Calculated net spin moment per atom and work function for films with (010) faces

This entry records net spin moment per atom and work function for 15 films with (010) faces. None of the values are measured: each comes from a PBE calculation in SIESTA 5.4.2. These runs used structures relaxed previously with PBEsol.

```
crystal,crystal structure,film,net moment per atom (μB),work function (eV)
TiNbO4(010),Pnc2,7.0 Å,0.018,4.5
Co3B2C(010),–,"11 Å, C at the surface",0.061,4.1
AlCo3B2(010),–,"11 Å, Al at the surface",0.088,2.9
Fe3Co2Ni5B10(010),–,"7 Å, Co at the surface",0.190,4.7
FeTe2(010),Pnnm,15.4 Å,0.221,4.5
NbVO4(010),P2_1/c,9.4 Å,0.333,5.2
MnFeP2(010),Pmn2_1,15.5 Å,0.425,4.7
NaMnH4(010),Cmmm,10.2 Å,0.480,4.3
CsCrCl3(010),C2/m,14.2 Å,0.800,3.5
CoNiCu(010),Imm2,3.5 Å,0.813,4.5
FeCoB(010),Ima2,7.5 Å,1.078,3.4
AlFeCo2(010),–,"8 Å, Al at the surface",1.247,4.5
FeCo2Ru(010),–,"8 Å, Ru at the surface",1.783,4.9
Fe5Ni(010),Cmmm,5.9 Å,2.306,4.7
MnFeCo2(010),Imm2,4.0 Å,2.464,4.3
```

The largest net spin moment per atom in the table belongs to MnFeCo2(010) (2.464 μB), and the smallest to TiNbO4(010) (0.018 μB). Sorting by work function does not bring the net spin moment per atom into any recognisable order here. Splitting the table, the 8 crystals that contain iron average 1.214 μB in net spin moment per atom, and the rest average 0.370 μB.